Crystals of the Cu3Au type that contain lead: computed lattice parameter a and bulk modulus

This entry collects lattice parameter a and bulk modulus of 8 crystals of the Cu3Au type that contain lead, each obtained with r2SCAN in VASP 6.6.1.

| crystal | a (Å) | bulk modulus (GPa) |
|---|---|---|
| Pt3Pb | 4.10 | 194.88 |
| Mn3Pb | 4.18 | 64.53 |
| ThPb3 | 4.90 | 64.04 |
| YPb3 | 4.86 | 54.62 |
| LaPb3 | 4.95 | 52.41 |
| CaPb3 | 4.92 | 42.57 |
| La3Pb | 5.08 | 42.45 |
| SrPb3 | 5.01 | 39.61 |

The lattice parameter a tends to run against the bulk modulus: a higher bulk modulus usually comes with a smaller lattice parameter a. ThPb3 and YPb3 go against this tendency: ThPb3 has the higher bulk modulus (64.04 GPa against 54.62 GPa), yet its lattice parameter a is larger (4.90 Å against 4.86 Å). La3Pb has the largest lattice parameter a in the table (5.08 Å), and Pt3Pb has the smallest lattice parameter a (4.10 Å).